# Summary of lattice parameter a, density and band gap for crystals of space group R3m

Calculations with vdW-DF-cx in VASP gave the lattice parameter a, density and band gap listed here for 8 crystals of space group R3m.

```
crystal,a (Å),density (g/cm³),band gap (eV)
CdTe,4.60,5.8,0.6
GeSb2Te4,4.25,6.5,0.2
InSbSe3,4.01,6.1,0.4
Zn5TeS4,3.91,4.6,0.2
AlBAs2,3.70,4.2,0.5
NbTe2,3.64,7.4,0.0
Hf2InC,3.29,11.6,0.0
NbO2,2.98,5.5,0.0
```

CdTe had the largest lattice parameter a, 4.60 Å, and NbO2 the smallest, 2.98 Å. A larger band gap tended to go with a larger lattice parameter a. This did not hold for AlBAs2 and GeSb2Te4. AlBAs2 had a larger band gap (0.5 eV, against 0.2 eV for GeSb2Te4), and yet its lattice parameter a was smaller: 3.70 Å against 4.25 Å. The mean lattice parameter a was 4.10 Å for the 4 crystals that contain tellurium, against 3.50 Å for the rest.